Point defects in crystals that contain silicon: distance to the site's neighbours and change in volume per atom

Below are the distance to the site's neighbours and change in volume per atom of 10 point defects in crystals that contain silicon. None of these numbers are measured. They come from PBE calculations done in the unnamed plane-wave code.

```
crystal     crystal structure                      defect  mean distance to neighbours (Å)  change in volume (%)
Si4SnC5                   R3m  Ge-doped, cell of 40 atoms                            1.997                 0.744
Si3SnO8                  Immm  Ag-doped, cell of 48 atoms                            2.050                 3.122
LuScSi2O7                  C2  Ca-doped, cell of 44 atoms                            2.357                 2.239
SiGe                    P-6m2   P-doped, cell of 36 atoms                            2.413                 0.044
SiGe6                    R-3m   P-doped, cell of 42 atoms                            2.424                 0.058
V5Si3                P6_3/mcm  Mo-doped, cell of 32 atoms                            2.518                 0.852
Sr3LaSi8                  R32  As-doped, cell of 24 atoms                            2.573                 1.287
NiSi                     Pnma  Ti-doped, cell of 32 atoms                            2.593                 2.348
CoNiPt2Si4                 Pm  Pd-doped, cell of 32 atoms                            2.622                 1.287
Ni5Pt3Si8                  Pm  Au-doped, cell of 32 atoms                            2.682                 2.319
```

In this table there is no clear relation between the change in volume per atom and the distance to the site's neighbours. Of all the entries, Au-doped Ni5Pt3Si8 comes out with the largest distance to the site's neighbours (2.682 Å) and Ge-doped Si4SnC5 with the smallest (1.997 Å).